The table below lists the electron affinity and ionisation energy of 6 films that contain sulfur. All values were calculated with PBE+D3 in GPAW. The geometries used here come from an earlier relaxation with r2SCAN, not with the method that produced the tabulated values.

| crystal | crystal structure | film | electron affinity (eV) | ionisation energy (eV) |
|---|---|---|---|---|
| KBiS2(10-10) | R-3m | 7.2 Å | 4.13 | 4.2 |
| BiSI(010) | Pnma | 6.2 Å | 3.77 | 5.2 |
| CdHgSeS(11-20) | R3m | 8.6 Å | 4.55 | 5.6 |
| AgGaS2(110) | I-42d | 8.2 Å | 4.22 | 6.0 |
| SnS2(001) | Fd-3m | 10.4 Å | 5.01 | 6.0 |
| AlGaS3(001) | C2/m | 13.5 Å | 4.89 | 6.5 |

By and large, the electron affinity and the ionisation energy rise together here: where the electron affinity is larger, the ionisation energy is usually higher too. The trend does not hold for KBiS2(10-10) compared with BiSI(010). Although KBiS2(10-10) has the larger electron affinity, 4.13 eV against 3.77 eV, its ionisation energy of 4.2 eV is lower than the 5.2 eV of BiSI(010). At 5.01 eV, SnS2(001) tops the table in electron affinity, while BiSI(010) sits at the bottom with 3.77 eV.